**Surface energy and mean nearest-neighbour distance of films that contain germanium**

Listed below are 9 films that contain germanium with their surface energy and mean nearest-neighbour distance, each worked out in UPET with PET-OMAD-S.

```
crystal            crystal structure    film  surface energy (J/m²)  mean nearest-neighbour distance (Å)
W3Si4Ge2(100)                   C2/m  11.9 Å                    2.7                               2.4955
WGe2(101)                     I4/mmm   9.3 Å                    1.7                               2.6380
Pt2SiGe(100)                  Pmn2_1   5.4 Å                    1.5                               2.4106
Si4GeC3(010)                      Cm   4.8 Å                    1.5                               1.9027
Si3GeC2(110)                  C222_1   4.5 Å                    1.3                               1.9059
CaBe2Ge2(100)                 P4/nmm   8.1 Å                    1.0                               2.4332
Si2Ge3C(11-20)                  P3m1   7.4 Å                    1.0                               2.1442
TiGeO4(100)                     Cmmm   9.7 Å                    0.8                               1.8569
GeSn2Te2Se(11-20)               P3m1   4.3 Å                    0.2                               2.7561
```

The surface energy ranges from 0.2 J/m² for GeSn2Te2Se(11-20) up to 2.7 J/m² for W3Si4Ge2(100). Knowing the mean nearest-neighbour distance of a crystal here tells you little about its surface energy. Taking the 5 crystals that contain silicon on their own, their surface energy averages 1.6 J/m². For the remaining crystals the mean is 0.9 J/m².